Below are calculated values of surface energy and maximum atomic spin moment for 9 films with (100) faces that contain germanium. The calculations used PBEsol in GPAW 26.7.0.

```
crystal          crystal structure    film  surface energy (J/m²)  max. spin moment of an atom (μB)
MnFeGe2(100)                  P2_1  13.9 Å                    1.7                             2.869
CaMn2Ge2(100)               I4/mmm   3.9 Å                    1.6                             2.940
Mn2RuGe(100)                  Ama2   6.1 Å                    2.4                             2.983
MnCoGe2(100)                  C2/m   5.5 Å                    1.9                             3.157
CoPdGe(100)                 P4/nmm   3.6 Å                    1.7                             1.406
Tl2FeGeTe4(100)              I-42m   8.2 Å                    0.2                             3.043
CeCu2Ge2(100)               I4/mmm   8.2 Å                    1.6                             0.815
MnAlGe(100)                 P4/nmm   3.8 Å                    1.7                             2.760
LaFeGe3(100)                  I4mm   8.6 Å                    1.3                             1.962
```

The maximum atomic spin moment and the surface energy show no clear relation in this table. Split the table into the 5 crystals that contain manganese and the rest. The mean maximum atomic spin moment is 2.942 μB for the first group and 1.806 μB for the second.